### Calculated distance to the site's neighbours, density of states near the Fermi level and change in volume per atom for point defects in crystals that contain gallium

This entry collects distance to the site's neighbours, density of states near the Fermi level and change in volume per atom of 6 point defects in crystals that contain gallium. We calculated everything with LAK, using VASP.

| crystal | crystal structure | defect | mean distance to neighbours (Å) | DOS within 0.4 eV of the Fermi level (states/eV per atom) | change in volume (%) |
|---|---|---|---|---|---|
| ZrGa3 | I4/mmm | 16.7% Al | 2.9330 | 0.28 | -1.212 |
| HfGa2Ag | P4/mmm | 25% Pt | 2.8946 | 0.37 | -1.453 |
| GaInAsN | P3m1 | Sn-doped, cell of 32 atoms | 2.7336 | 0.11 | 0.902 |
| Ga2Pt | I4/mmm | 25% Zn, −0.8% biaxial strain in the (001) plane | 2.6220 | 0.35 | -0.023 |
| Al3GaPN3 | P3m1 | In-doped, cell of 32 atoms | 2.1616 | 0.05 | 2.019 |
| Al2Ga4PN5 | P3m1 | 20% O | 1.9873 | 0.13 | 2.755 |

On the whole, crystals with a larger change in volume per atom have a smaller distance to the site's neighbours, though not every pair follows this. ZrGa3 with 16.7% Al and HfGa2Ag with 25% Pt don't fit this. The change in volume per atom of ZrGa3 with 16.7% Al is larger (-1.212 % vs. -1.453 %), but its distance to the site's neighbours of 2.9330 Å is larger than the 2.8946 Å of HfGa2Ag with 25% Pt. Among the crystals, 3 contain nitrogen. Their mean distance to the site's neighbours is 2.2942 Å, against 2.8165 Å for the remaining ones. The distance to the site's neighbours of ZrGa3 with 16.7% Al is largest in the table at 2.9330 Å, while that of Al2Ga4PN5 with 20% O is smallest at 1.9873 Å.